# Table of change in volume per atom and distance to the site's neighbours for point defects in crystals that contain magnesium

The change in volume per atom and distance to the site's neighbours were calculated for 10 point defects in crystals that contain magnesium. The method is PET-OMat-S. The program is UPET 0.3.1.

```
crystal     crystal structure                      defect  change in volume (%)  mean distance to neighbours (Å)
Mg2Zn5O7                  R3m  Cu-doped, cell of 42 atoms                 -0.20                            2.013
MgZnO2                     Cm  Cu-doped, cell of 36 atoms                 -0.17                            2.020
MgZnCdO3                 P3m1  Li-doped, cell of 24 atoms                 -0.79                            2.213
Mg2Zn3O5                 Imm2  Ag-doped, cell of 30 atoms                  2.07                            2.251
MgZn3Cd2O6               P3m1  Ag-doped, cell of 36 atoms                 -0.41                            2.254
Mg3MoN4                Pmn2_1  As-doped, cell of 32 atoms                  4.79                            2.475
MgZnTe2                 P-4m2                    6.25% Sb                  0.16                            2.674
Mg2ZnSe2S              Cmc2_1  Te-doped, cell of 48 atoms                  1.01                            2.734
MgSi                      P-1  Zn-doped, cell of 36 atoms                 -0.72                            2.794
Mg4Pd3                    R-3  Li-doped, cell of 28 atoms                  0.99                            3.016
```

In this table, the change in volume per atom does not follow the distance to the site's neighbours in any clear way. The change in volume per atom ranges from -0.79 % for Li-doped MgZnCdO3 to 4.79 % for As-doped Mg3MoN4. The distance to the site's neighbours of Li-doped MgZnCdO3 is 2.213 Å, that of Ag-doped Mg2Zn3O5 is 2.251 Å. These are almost equal. The change in volume per atom, however, is -0.79 % for Li-doped MgZnCdO3 and 2.07 % for Ag-doped Mg2Zn3O5.